This table collects calculated minimum direct gaps for 7 crystals of two elements. The calculations were carried out in GPAW 26.7.0 with PBEsol+D3. The crystal structures had already been relaxed with PBEsol before these calculations were done. The mean atomic mass in the table is not a calculated result, as it follows directly from the chemical formula.

```
crystal              minimum direct gap (eV)  mean atomic mass (u)
SbO2 (C2/c)                             2.20                    51
CdF2 (P6_222)                           3.75                    50
BAs (zinc blende)                       3.41                    43
CS2 (Ima2)                              1.83                    25
BP (zinc blende)                        3.38                    21
Mg2C (antifluorite)                     1.43                    20
BeF2 (P6_222)                           8.10                    16
```

Looking at the minimum direct gap, the two ends of the range are BeF2 at 8.10 eV and Mg2C at 1.43 eV. I could not find a clear connection between the minimum direct gap and the mean atomic mass in these results. BAs (minimum direct gap 3.41 eV) and BP (minimum direct gap 3.38 eV) are nearly identical in minimum direct gap but not in mean atomic mass, which is 43 u and 21 u respectively.